The values of minimum direct gap, effective hole mass and effective electron mass shown here for 8 crystals of four elements come from PBE calculations carried out in CP2K 2026.2. The mean atomic mass is not a calculated result. It follows directly from the chemical formula.

```
crystal	mean atomic mass (u)	minimum direct gap (eV)	hole mass (mₑ)	electron mass (mₑ)
Ba4Cu2Se3O3 (Cm)	80.11	0.51	0.3	0.6
Al2Ga2BP5 (R3m)	35.91	0.77	0.3	0.2
Sr2PdTeO6 (I4/m)	50.53	0.91	1.4	1.2
HfTi2SiO8 (Pmmm)	35.86	1.25	2.4	0.9
Sr2TiPbO6 (Amm2)	52.63	1.59	1.4	0.7
VBi2PO8 (I-4)	52.32	2.33	1.1	2.2
KScHf2O6 (Pmm2)	53.70	3.28	1.8	2.5
Li2NbOF5 (P3_1)	24.20	4.25	3.3	8.9
```

The effective electron mass is largest for Li2NbOF5 and smallest for Al2Ga2BP5, at 8.9 mₑ and 0.2 mₑ respectively. On the whole, crystals with a larger minimum direct gap also have a larger effective electron mass, though the trend is not strict. Comparing Sr2TiPbO6 and Sr2PdTeO6 shows an exception. The minimum direct gap is larger for Sr2TiPbO6 (1.59 eV) than for Sr2PdTeO6 (0.91 eV). The effective electron mass, however, is smaller for Sr2TiPbO6 (0.7 mₑ) than for Sr2PdTeO6 (1.2 mₑ).